## Formation energy and transverse speed of sound of crystals of space group C2/m

Calculated values of formation energy and transverse speed of sound are reported here for 7 crystals of space group C2/m. They were obtained with SevenNet 0.13.0 at the SevenNet-l3i5 level.

| crystal | formation energy (eV/atom) | transverse speed of sound (km/s) |
|---|---|---|
| Mg6CdHgF16 | -3.1128 | 2.9 |
| Cs4AgF5 | -2.3289 | 1.1 |
| LaInCu2O4 | -1.7036 | 2.1 |
| Al2GaInCu4O8 | -1.6119 | 3.2 |
| ZrTiMo2C4 | -0.4512 | 4.4 |
| W2Mo5 | -0.0348 | 2.1 |
| Ni2PdPt | 0.0084 | 2.2 |

The formation energy and the transverse speed of sound do not appear to be correlated in any obvious way for these crystals. The transverse speed of sound ranges from 1.1 km/s for Cs4AgF5 to 4.4 km/s for ZrTiMo2C4.

Calculations of this kind do not show whether all of these crystals can be made, and some of them exist only on paper.